Calculations with SCAN in VASP were carried out for 20 point defects in crystals that contain sulfur, and the resulting change in volume per atom and distance to the site's neighbours are tabulated below.

| crystal | crystal structure | defect | change in volume (%) | mean distance to neighbours (Å) |
|---|---|---|---|---|
| ZrSn3S8 | R-3m | 12.5% Sb | 14.74 | 2.49 |
| SnPb3S4 | P4/mmm | 25% I | 12.43 | 3.18 |
| Ni3S4 | Fd-3m | 16.7% Ga | 4.32 | 2.38 |
| Zn2TeS | R3m | 25% Ga | 4.29 | 2.53 |
| NbPbS2 | P6_3/mmc | 25% Se | 2.72 | 2.60 |
| Ni3S2 | R32 | 25% Cl, −3% biaxial strain in the (0001) plane | 1.70 | 2.32 |
| Cd3HgTe3S | Pm | I-doped, cell of 32 atoms | 1.53 | 3.07 |
| ZnS | wurtzite | 25% Cr | 1.47 | 2.38 |
| Cd2SeS | P3m1 | 25% As | 1.04 | 2.65 |
| Zn2Cd5S7 | R3m | 14.3% As | 0.96 | 2.63 |
| CdHgSeS | P3m1 | Te-doped, cell of 36 atoms | 0.95 | 2.75 |
| CsCSN | Pnma | 25% B | 0.57 | 1.32 |
| Pb2TeS | R-3m | Se-doped, −1.5% biaxial strain in the (0001) plane, cell of 28 atoms | 0.51 | 3.07 |
| WS3 | ReO3 type | Mo-doped, cell of 32 atoms | 0.12 | 2.33 |
| PdPtS2 | Pmmm | 16.7% P | 0.08 | 2.28 |
| Pb2SeS | R-3m | Bi-doped, +1.5% biaxial strain in the (0001) plane, cell of 28 atoms | -0.24 | 2.93 |
| PbSnS2 | P4/mmm | Bi-doped, cell of 32 atoms | -0.30 | 2.88 |
| NbS | WC type | 25% Ta | -0.59 | 2.51 |
| Rh3Bi2S2 | C2/m | 25% Sn | -2.06 | 2.73 |
| Pb5Se4S | Immm | 25% P | -3.70 | 2.94 |

The distance to the site's neighbours and the change in volume per atom appear to vary independently of each other in this set. The distance to the site's neighbours ranges from 1.32 Å for CsCSN with 25% B to 3.18 Å for SnPb3S4 with 25% I.